Below are 14 films with (010) faces that contain silicon with their surface energy and mean nearest-neighbour distance. We computed them with MACE-MPA-0, using MACE 0.3.16.

```
crystal         crystal structure    film  surface energy (J/m²)  mean nearest-neighbour distance (Å)
TaIrSi(010)                  Pnma   5.7 Å                   2.79                               2.4501
VCoSi(010)                   Pnma   8.8 Å                   2.71                               2.3234
ZrTiSi2(010)               Pmn2_1  13.4 Å                   2.24                               2.5105
HfTiSi2(010)               Pmc2_1  10.3 Å                   2.24                               2.5032
Al2SiGeO7(010)                 Cm   3.9 Å                   2.13                               1.7737
ZrTiSi4(010)                 Amm2   9.0 Å                   1.99                               2.5108
VWSi4(010)                   Cmmm  11.7 Å                   1.89                               2.5311
Mo2Si3Ge(010)                Amm2   9.1 Å                   1.83                               2.5685
VW2Si6(010)                  C2/m   4.5 Å                   1.82                               2.5131
NbWSi3Ge(010)                Amm2   9.2 Å                   1.63                               2.5852
NiPtSiGe(010)              Pmc2_1  12.0 Å                   1.46                               2.3565
PtSi(010)                    Pnma   5.5 Å                   1.41                               2.4121
PtIrSi2(010)               P2_1/m   3.5 Å                   1.27                               2.3835
HfSiO4(010)                  Cmmm   6.6 Å                   0.90                               1.8277
```

Of all crystals here, TaIrSi(010) has the highest surface energy (2.79 J/m²) and HfSiO4(010) the lowest surface energy (0.90 J/m²). There is no clear trend between surface energy and mean nearest-neighbour distance among these crystals. For the 3 crystals that contain platinum, the surface energy averages 1.38 J/m². The remaining crystals average 2.02 J/m².